We calculated the shear modulus and longitudinal speed of sound of 11 crystals that contain nickel with PET-OMat-S. The runs were done in UPET 0.3.1. The table shows the results.

| crystal | structure | shear modulus (GPa) | longitudinal speed of sound (km/s) |
|---|---|---|---|
| FeCo3Ni4B4 | Amm2 | 110 | 7.024 |
| FeNi3B2 | Fmm2 | 97 | 6.864 |
| Al2CoNi | P2_1 | 71 | 6.513 |
| Al4CoNiCu2 | P4/mmm | 59 | 6.086 |
| Al6CoNi4Pt | P4/mmm | 67 | 5.913 |
| Fe2Ni2Pt | I4mm | 86 | 5.157 |
| Zr3Ta3NiGe2 | P-62m | 71 | 4.894 |
| NiIrGe2 | Pmc2_1 | 62 | 4.573 |
| SrNiGe3 | I4mm | 35 | 4.385 |
| Zn3GaNi3As | Amm2 | 30 | 4.360 |
| InNi4Ge3 | Im-3m | 13 | 4.053 |

The longitudinal speed of sound is highest for FeCo3Ni4B4 (7.024 km/s) and lowest for InNi4Ge3 (4.053 km/s). The shear modulus and the longitudinal speed of sound tend to rise together. A higher shear modulus mostly goes with a higher longitudinal speed of sound. The tendency does not hold for Zr3Ta3NiGe2 and Al4CoNiCu2. The shear modulus of Zr3Ta3NiGe2 is higher (71 GPa, against 59 GPa for Al4CoNiCu2). Its longitudinal speed of sound is lower (4.894 km/s, against 6.086 km/s).